### Computed minimum optical phonon frequency and band gap for crystals that contain oxygen

Using SIESTA at the RPBE level, we obtained the minimum optical phonon frequency and band gap of 11 crystals that contain oxygen, as listed below.

```
crystal                    min. optical phonon at Γ (cm⁻¹)  band gap (eV)
SiO2 (I4_1/amd)                                      330.5          5.444
Li2PdO2 (Immm)                                       215.1          1.028
BaNbO3 (cubic perovskite)                            120.4          0.000
SnO2 (P4_2/nmc)                                       65.9          0.367
Ag2O (Pn-3m)                                          56.3          0.000
NaYO2 (I4_1/amd)                                     -80.0          4.230
PbZrO3 (cubic perovskite)                           -111.1          2.318
SiO2 (P6_3/mmc)                                     -113.7          5.893
TaIrO4 (P2_1/c)                                     -120.2          0.284
SrTiO3 (cubic perovskite)                           -176.2          1.773
PbTiO3 (cubic perovskite)                           -216.4          1.684
```

Comparing the band gap with the minimum optical phonon frequency across the table reveals no clear trend. It is common for band gaps from RPBE to come out smaller than measured ones. In the phonon frequencies listed in the table, negative values denote imaginary frequencies, which indicate that the structure is not stable in this form.